Using the unnamed code and PBE, we determined the density and volume per atom of 7 crystals of space group Immm. The table summarizes these results. The mean atomic mass was not a result of the calculations but followed from the chemical formula.

| crystal | mean atomic mass (u) | density (g/cm³) | volume per atom (Å³) |
|---|---|---|---|
| Yb2Be2SiS2 | 65.19 | 4.72 | 22.95 |
| YPtC2N2 | 56.00 | 5.63 | 16.51 |
| Na4AlO | 22.49 | 1.46 | 25.61 |
| Li | 6.94 | 0.57 | 20.24 |
| RhOs2 | 161.12 | 18.84 | 14.20 |
| RbTlS | 107.30 | 3.86 | 46.16 |
| Al3Pd | 46.84 | 4.39 | 17.70 |

Crystals with a higher density mostly showed a smaller volume per atom. The comparison of RbTlS with Li ran counter to this: a density of 3.86 g/cm³ against 0.57 g/cm³ came with a volume per atom of 46.16 Å³ against 20.24 Å³, so the volume per atom of RbTlS was larger. Despite a larger volume per atom, RbTlS was denser than Li. This was explained by the heavier atoms of RbTlS, with a mean atomic mass of 107.30 u compared with 6.94 u, as density is mean atomic mass over volume per atom. The volume per atom ranged from 14.20 Å³ for RhOs2 to 46.16 Å³ for RbTlS.